Consider the 9 copper interstitials in the table below, whose maximum gap near the Fermi level and maximum shift of a host atom have been obtained from GFN1-xTB calculations run in tblite.

\begin{tabular}{lrrrr}
\hline
crystal & crystal structure & defect & max. gap near the Fermi level (eV) & max. shift of a host atom (Å) \\
\hline
BP & wurtzite & Cu interstitial, cell of 37 atoms & 2.05 & 0.144 \\
Si4SnC5 & R3m & Cu interstitial, cell of 41 atoms & 1.37 & 0.145 \\
B4AsP3 & Amm2 & Cu interstitial, cell of 33 atoms & 1.68 & 0.165 \\
WSeS & P-3m1 & Cu interstitial, +1.5\% biaxial strain in the (0001) plane, cell of 25 atoms & 1.06 & 0.183 \\
Si5PbC6 & P3m1 & Cu interstitial, cell of 37 atoms & 0.72 & 0.248 \\
GeC & P6\_3mc & Cu interstitial, cell of 33 atoms & 2.30 & 0.326 \\
W2SeS3 & P3m1 & Cu interstitial, +1\% biaxial strain in the (0001) plane, cell of 25 atoms & 0.40 & 0.354 \\
W3MoSe3S5 & P3m1 & Cu interstitial, cell of 37 atoms & 0.65 & 0.478 \\
W4Se7S & P3m1 & Cu interstitial, cell of 37 atoms & 0.54 & 0.507 \\
\hline
\end{tabular}

The maximum shift of a host atom is largest for the Cu interstitial in W4Se7S, at 0.507 Å, and smallest for the Cu interstitial in BP, at 0.144 Å. Broadly speaking, the crystals with a larger maximum shift of a host atom are those with a smaller maximum gap near the Fermi level, though the link is a tendency rather than a rule. A case that runs against it is the Cu interstitial in GeC, whose maximum shift of a host atom of 0.326 Å exceeds the 0.145 Å of the Cu interstitial in Si4SnC5, while its maximum gap near the Fermi level of 2.30 eV is larger than the value for the Cu interstitial in Si4SnC5, 1.37 eV. For the 4 crystals that contain sulfur, the maximum shift of a host atom averages 0.381 Å, whereas the remaining crystals have a mean of 0.206 Å.